Listed below are 10 point defects in crystals that contain oxygen together with their distance to the site's neighbours, change in volume per atom and maximum gap near the Fermi level, as obtained from calculations with PBE in VASP.

| crystal | crystal structure | defect | mean distance to neighbours (Å) | change in volume (%) | max. gap near the Fermi level (eV) |
|---|---|---|---|---|---|
| SrSnO3 | cubic perovskite | Ni-doped, cell of 40 atoms | 1.951 | -2.47 | 0.75 |
| ZnO | wurtzite | 5.56% Al | 1.815 | -0.22 | 0.75 |
| MgZn3O4 | P-4m2 | In-doped, cell of 32 atoms | 2.120 | 2.57 | 0.92 |
| BaTiO3 | R3m | 16.7% N | 2.058 | 1.04 | 0.99 |
| Ag2PbO2 | C2/c | 25% Mg | 2.036 | 2.11 | 1.07 |
| Ga2O3 | R-3c | 25% Ge | 2.109 | 4.68 | 1.12 |
| SiGeO4 | Cmmm | 25% Sb | 2.051 | 8.81 | 1.27 |
| In3BiO6 | R3 | Sn-doped, cell of 30 atoms | 2.165 | 0.61 | 1.40 |
| BaZrO3 | I4/mcm | 8.33% Cl | 2.475 | 5.59 | 2.79 |
| HfO2 | Pca2_1 | 25% Zr | 2.177 | 0.79 | 4.07 |

The distance to the site's neighbours ranges from 1.815 Å for ZnO with 5.56% Al to 2.475 Å for BaZrO3 with 8.33% Cl. Crystals with a larger distance to the site's neighbours tend to have a larger maximum gap near the Fermi level as well, although the relation is not strict. Against this tendency, In-doped MgZn3O4 has a larger distance to the site's neighbours than SiGeO4 with 25% Sb (2.120 Å and 2.051 Å) but a smaller maximum gap near the Fermi level (0.92 eV and 1.27 eV).